## Calculated values of maximum gap near the Fermi level and defect formation energy for point defects in crystals that contain germanium

The following table gives the maximum gap near the Fermi level and defect formation energy for 11 point defects in crystals that contain germanium. These values come from r2SCAN calculations carried out in GPAW.

\begin{tabular}{lrrrr}
\hline
crystal & crystal structure & defect & max. gap near the Fermi level (eV) & defect formation energy (eV) \\
\hline
SiGeO4 & P-42\_1m & Ge vacancy, cell of 23 atoms & 3.393 & 11.7 \\
Si3Ge3N8 & Pm & Si vacancy (site 3 of 3), cell of 27 atoms & 1.969 & 11.4 \\
Si4GeSnN8 & Pm & Ge-on-Si antisite (site 1 of 4), cell of 28 atoms & 3.307 & 2.3 \\
GeSnO4 & P2/c & H interstitial, cell of 25 atoms & 2.345 & 1.9 \\
K2GeF6 & P-3m1 & F interstitial, cell of 28 atoms & 4.458 & 1.1 \\
GeSnTeSe & R3m & Te-on-Se antisite, cell of 28 atoms & 0.554 & 0.4 \\
Ge2TeSe & Cm & Te-on-Se antisite (site 2 of 3), cell of 36 atoms & 0.378 & 0.3 \\
Si5Ge2C & I-4 & Ge-on-Si antisite (next to 1 C), cell of 32 atoms & 0.465 & 0.3 \\
SiGe & Cm & Ge-on-Si antisite (site 6 of 6), cell of 48 atoms & 0.766 & 0.0 \\
Si4GeSn & C222\_1 & Ge-on-Si antisite (next to 2 Ge and 2 Sn), cell of 24 atoms & 0.598 & -0.1 \\
Si5Ge3Sn2 & Cm & Si-on-Sn antisite (next to 2 Ge and 2 Si), cell of 30 atoms & 0.420 & -0.2 \\
\hline
\end{tabular}

The F interstitial in K2GeF6 has the largest maximum gap near the Fermi level in the table, and the Te-on-Se antisite in Ge2TeSe has the smallest maximum gap near the Fermi level. Crystals with a larger maximum gap near the Fermi level tend to have a higher defect formation energy as well. Compared with the Si vacancy in Si3Ge3N8, the F interstitial in K2GeF6 has a larger maximum gap near the Fermi level (4.458 eV against 1.969 eV) but a lower defect formation energy (1.1 eV against 11.4 eV), contrary to the trend. The defects carry no charge, and their energies assume exchange of atoms with the pure elements.